For 8 films with (100) faces, the band gap and electron affinity were computed at the PBEsol level in GPAW with local orbitals and are listed here. The crystal structures had been relaxed with r2SCAN before these calculations.

| crystal | crystal structure | film | band gap (eV) | electron affinity (eV) |
|---|---|---|---|---|
| ZrHfS4(100) | I-4m2 | 10.1 Å | 0.80 | 5.29 |
| Sc2GeTe4(100) | I-4m2 | 5.8 Å | 0.83 | 4.21 |
| In3As2P(100) | I-4m2 | 8.5 Å | 1.00 | 3.94 |
| SiGe(100) | Ama2 | 5.9 Å, H-capped | 1.47 | 3.11 |
| Cd3SeS2(100) | Imm2 | 8.4 Å | 1.57 | 4.40 |
| Cd2SeS(100) | Pmn2_1 | 6.3 Å | 1.64 | 4.16 |
| ScTaO4(100) | I-4m2 | 3.9 Å | 4.02 | 3.35 |
| SiO2(100) | I4_1/amd | 7.0 Å | 4.47 | 2.55 |

Of the crystals in the table, SiO2(100) had the largest band gap (4.47 eV) and ZrHfS4(100) the smallest band gap (0.80 eV). There was a general trend in the table for the band gap to be smaller when the electron affinity was larger. Cd3SeS2(100) and In3As2P(100) went against the tendency. The electron affinity was larger for Cd3SeS2(100) (4.40 eV) than for In3As2P(100) (3.94 eV), while the band gap of Cd3SeS2(100) (1.57 eV) was larger than that of In3As2P(100) (1.00 eV).